Computed Young's modulus, elastic constant C12, volume per atom and basal-plane Drude plasma energy for crystals that contain aluminium

Using the unnamed code, the Young's modulus, elastic constant C12, volume per atom and basal-plane Drude plasma energy were calculated at the PBEsol level for 8 crystals that contain aluminium, and the values are summarised in the following table.

| crystal | structure | Young's modulus (GPa) | C12 (GPa) | volume per atom (Å³) | basal-plane Drude plasma energy (eV) |
|---|---|---|---|---|---|
| AlCu | R-3m | 121 | 106 | 13.286 | 8.73 |
| Ti2AlRu | P3m1 | 146 | 96 | 15.415 | 4.11 |
| AlCoCu2 | P4mm | 146 | 173 | 11.476 | 4.70 |
| AlWCN | P3m1 | 185 | 162 | 11.731 | 3.05 |
| NbAl3Ni2 | P4/mmm | 217 | 104 | 13.231 | 4.85 |
| AlCuIr | P3m1 | 219 | 133 | 13.392 | 5.90 |
| TaAlCoNi | P4mm | 251 | 154 | 12.595 | 5.33 |
| AlCo2W | P4/mmm | 365 | 126 | 11.931 | 4.84 |

Of the crystals considered, Ti2AlRu has the largest volume per atom, at 15.415 Å³, whereas AlCoCu2, at 11.476 Å³, has the smallest. A larger volume per atom is, on the whole, accompanied by a lower elastic constant C12. AlCuIr and NbAl3Ni2 depart from this pattern: with 13.392 Å³ against 13.231 Å³, AlCuIr has the larger volume per atom, yet its elastic constant C12 of 133 GPa is higher than the 104 GPa found for NbAl3Ni2. The 3 crystals that contain cobalt have a mean volume per atom of 12.001 Å³, compared with 13.411 Å³ for the remainder.